## Crystals that contain sulfur: effective hole mass, minimum direct gap and effective electron mass

This table presents the effective hole mass, minimum direct gap and effective electron mass of 16 crystals that contain sulfur. The values were computed with LDA using SIESTA 5.4.2. All calculations start from geometries that had been relaxed with r2SCAN+D3(BJ).

```
crystal     structure  hole mass (mₑ)  minimum direct gap (eV)  electron mass (mₑ)
In6Se5S            Cm             0.1                    0.310                0.07
Bi4Te3S3          R3m             0.3                    0.382                0.23
In2SeS            R3m             0.1                    0.413                0.09
CdSe4S         Pmn2_1             0.4                    0.561                0.29
Hf2Se3S            Pm             0.3                    0.684                0.44
SnSeS              Cm             0.4                    0.698                0.35
ZrHfTiS6           R3             0.6                    0.893                0.61
Sb4Se3S3           Pm             1.0                    0.922                0.39
GaInS2           P3m1             0.4                    0.924                0.16
Sb4Se3S3       Pmn2_1             0.9                    1.002                0.37
PtSn2Se2S4       C2/m             0.4                    1.058                0.32
W4Se5S3          P3m1             0.8                    1.078                0.40
Si3GeS8         I-42m             0.9                    1.235                0.52
Pt2Sn3S10        C2/m             1.2                    1.393                0.70
PtSn2S6          C2/m             0.6                    1.421                0.43
Al4Se3S          P3m1             0.5                    2.029                0.61
```

A larger effective hole mass is usually accompanied by a larger minimum direct gap in this table. Not every pair follows the trend. Sb4Se3S3 (Pm), whose effective hole mass is larger than that of Al4Se3S (1.0 mₑ versus 0.5 mₑ), has a minimum direct gap of 0.922 eV, which is smaller than the 2.029 eV found for Al4Se3S.

Splitting the table into the 3 crystals that contain indium and the remainder gives mean minimum direct gaps of 0.549 eV and 1.027 eV, respectively. The minimum direct gap ranges from 0.310 eV for In6Se5S to 2.029 eV for Al4Se3S.